## Density of states near the Fermi level and work function across films with (11-20) faces that contain carbon

This memo reports density of states near the Fermi level and work function for 10 films with (11-20) faces that contain carbon. All values come from r2SCAN calculations in VASP. These calculations use structures previously relaxed with PBEsol.

\begin{tabular}{lrrrr}
\hline
crystal & crystal structure & film & DOS within 0.2 eV of the Fermi level (states/eV per atom) & work function (eV) \\
\hline
TaNbC2(11-20) & P-6m2 & 7.6 Å & 0.353 & 3.80 \\
TiNbC2(11-20) & R-3m & 4.6 Å & 0.477 & 3.87 \\
Ge4SnC(11-20) & P3m1 & 5.8 Å & 0.185 & 4.37 \\
NbCrAlC(11-20) & P-6m2 & 4.5 Å & 0.775 & 3.73 \\
WSiC2(11-20) & P3m1 & 4.6 Å & 0.407 & 4.43 \\
ZrTiC2(11-20) & R-3m & 4.8 Å & 0.455 & 3.65 \\
Si2GeC(11-20) & P3m1 & 8.6 Å & 0.149 & 4.59 \\
Si5Ge4C(11-20) & R3m & 7.5 Å & 0.217 & 4.97 \\
Sc4Ta6C5(11-20) & – & 8 Å, Sc at the surface & 0.762 & 2.92 \\
Ta2C(11-20) & – & 8 Å, Ta at the surface & 0.574 & 3.56 \\
\hline
\end{tabular}

Crystals with a higher density of states near the Fermi level mostly have a smaller work function. Compare NbCrAlC(11-20) and Ta2C(11-20). The density of states near the Fermi level of NbCrAlC(11-20) is higher, 0.775 states/eV per atom against 0.574 states/eV per atom, yet its work function of 3.73 eV is larger than the 3.56 eV of Ta2C(11-20). NbCrAlC(11-20) has the highest density of states near the Fermi level in the table, at 0.775 states/eV per atom, and Si2GeC(11-20) the lowest, at 0.149 states/eV per atom.